# Distance to the site's neighbours and change in volume per atom computed for point defects in crystals that contain silicon

Below are the distance to the site's neighbours and change in volume per atom of 17 point defects in crystals that contain silicon. The calculations used PBEsol as implemented in GPAW.

```json
[
  {"crystal": "WSiC2", "crystal structure": "P3m1", "defect": "16.7% B", "mean distance to neighbours (Å)": 1.7788, "change in volume (%)": -2.841},
  {"crystal": "Si6SnC", "crystal structure": "P1", "defect": "Al-doped, cell of 32 atoms", "mean distance to neighbours (Å)": 2.5128, "change in volume (%)": -1.939},
  {"crystal": "CaIn2Si2", "crystal structure": "P4mm", "defect": "25% Mg", "mean distance to neighbours (Å)": 2.9955, "change in volume (%)": -1.762},
  {"crystal": "Si", "crystal structure": "R-3m", "defect": "12.5% P, −2% biaxial strain in the (111) plane", "mean distance to neighbours (Å)": 2.3288, "change in volume (%)": -0.859},
  {"crystal": "Si3Ge2", "crystal structure": "Imm2", "defect": "P-doped, cell of 30 atoms", "mean distance to neighbours (Å)": 2.3631, "change in volume (%)": -0.726},
  {"crystal": "Si5Ge2", "crystal structure": "Cm", "defect": "25% As", "mean distance to neighbours (Å)": 2.4221, "change in volume (%)": -0.436},
  {"crystal": "Si3Ge4Sn3", "crystal structure": "Cm", "defect": "Al-doped, cell of 30 atoms", "mean distance to neighbours (Å)": 2.5780, "change in volume (%)": 0.560},
  {"crystal": "CoSi", "crystal structure": "P2_13", "defect": "Ge-doped, cell of 32 atoms", "mean distance to neighbours (Å)": 2.5559, "change in volume (%)": 0.775},
  {"crystal": "PdPtSi", "crystal structure": "I-4m2", "defect": "Ge-doped, cell of 24 atoms", "mean distance to neighbours (Å)": 2.5036, "change in volume (%)": 0.855},
  {"crystal": "SrSi2", "crystal structure": "P4_332", "defect": "Al-doped, cell of 24 atoms", "mean distance to neighbours (Å)": 2.4469, "change in volume (%)": 0.909},
  {"crystal": "Si3N4", "crystal structure": "I-43d", "defect": "C-doped, cell of 28 atoms", "mean distance to neighbours (Å)": 1.8252, "change in volume (%)": 1.179},
  {"crystal": "SiGe5", "crystal structure": "Imm2", "defect": "Sb-doped, +1% biaxial strain in the (001) plane, cell of 30 atoms", "mean distance to neighbours (Å)": 2.6281, "change in volume (%)": 1.197},
  {"crystal": "SiGe", "crystal structure": "Iba2", "defect": "12.5% As", "mean distance to neighbours (Å)": 2.4956, "change in volume (%)": 1.488},
  {"crystal": "SnSiO4", "crystal structure": "Cmmm", "defect": "Bi-doped, +1% biaxial strain in the (001) plane, cell of 24 atoms", "mean distance to neighbours (Å)": 2.1573, "change in volume (%)": 2.085},
  {"crystal": "Si5Ge3", "crystal structure": "Pm", "defect": "20% As", "mean distance to neighbours (Å)": 2.4758, "change in volume (%)": 2.098},
  {"crystal": "Cs2SiAs2", "crystal structure": "Ibam", "defect": "12.5% Sn", "mean distance to neighbours (Å)": 2.6298, "change in volume (%)": 3.163},
  {"crystal": "TaSiC2", "crystal structure": "P3m1", "defect": "25% P", "mean distance to neighbours (Å)": 2.2808, "change in volume (%)": 12.284}
]
```

Of all entries, CaIn2Si2 with 25% Mg has the largest distance to the site's neighbours (2.9955 Å) and WSiC2 with 16.7% B the smallest distance to the site's neighbours (1.7788 Å). Knowing the change in volume per atom of a crystal in this table tells little about its distance to the site's neighbours.

C-doped Si3N4 and Sb-doped SiGe5 have nearly the same change in volume per atom, 1.179 % and 1.197 %, but clearly different distances to the site's neighbours: 1.8252 Å and 2.6281 Å. The mean distance to the site's neighbours is 2.1908 Å among the 3 crystals that contain carbon and 2.4575 Å among the rest.